# Crystals of four elements compared by volume per atom and density

None of the values below were measured. The volume per atom and density of these 12 crystals of four elements were calculated with PET-OMat-S+D3(BJ) in UPET 0.3.1. Mean atomic mass comes straight from the formula rather than from the calculations.

```
crystal             mean atomic mass (u)  volume per atom (Å³)  density (g/cm³)
CuAg2PSe4 (I-4)                    78.27                22.816            5.696
SrCu2B2O6 (I4/mcm)                 30.21                12.349            4.063
GaH3NF3 (Aem2)                     17.97                 9.218            3.237
AlGa3As2P2 (Amm2)                  55.99                21.488            4.327
ScSbTe2S (R3m)                     90.80                27.256            5.532
CdSnSbP (R3m)                      95.96                29.772            5.352
GaInTeS (P-6m2)                    86.05                28.024            5.099
ScAlIn4N6 (Pm)                     51.27                11.781            7.226
Cd4TeSe2S (Pm)                     95.91                29.169            5.460
ZrHfSi2S2 (Imma)                   65.00                16.351            6.601
Al2Ga3InAs6 (C2)                   68.96                23.722            4.827
BeCd2Te2Se (P3m1)                  94.67                28.077            5.599
```

CdSnSbP tops the list for volume per atom with 29.772 Å³, while GaH3NF3 comes last with 9.218 Å³. Where the volume per atom is larger, the mean atomic mass is mostly higher too. The tendency has exceptions, among them SrCu2B2O6 and ScAlIn4N6. Although the volume per atom of SrCu2B2O6 is larger, at 12.349 Å³ against 11.781 Å³, its mean atomic mass is lower: 30.21 u against 51.27 u. The 3 crystals that contain cadmium have a mean volume per atom of 29.006 Å³, the others one of 19.223 Å³. Not every crystal listed here is guaranteed to be makeable. Calculations of this kind cannot settle that, and some exist only on paper.